Mean nearest-neighbour distance and band gap of crystals that contain lithium, calculated values

For 14 crystals that contain lithium, the mean nearest-neighbour distance and band gap listed here were obtained from calculations with SCAN, carried out in VASP.

```
crystal        structure  mean nearest-neighbour distance (Å)  band gap (eV)
LiNbO3               R3c                                 1.93            3.8
LiB             P6_3/mmc                                 1.93            0.0
LiAgO       half-Heusler                                 2.31            0.0
LiSi                Immm                                 2.38            0.0
Li6AsP             P-6m2                                 2.49            1.0
Li3Ag2            P4/mmm                                 2.72            0.0
LiBr           rock salt                                 2.72            6.0
KLiS              P4/nmm                                 2.74            3.8
Li2TlAu            F-43m                                 2.81            0.0
LiZr4CuSb6         I-42m                                 2.87            0.0
Li2AgPb            F-43m                                 2.87            0.0
Li2GaPb           P4/mmm                                 2.89            0.0
Li3Bi              Fm-3m                                 2.89            0.5
LiI            CsCl type                                 3.36            2.9
```

Although the mean nearest-neighbour distance of Li3Ag2 (2.72 Å) is close to that of KLiS (2.74 Å), their band gaps differ markedly: 0.0 eV against 3.8 eV. The mean nearest-neighbour distance and the band gap do not appear to be related in any systematic way here.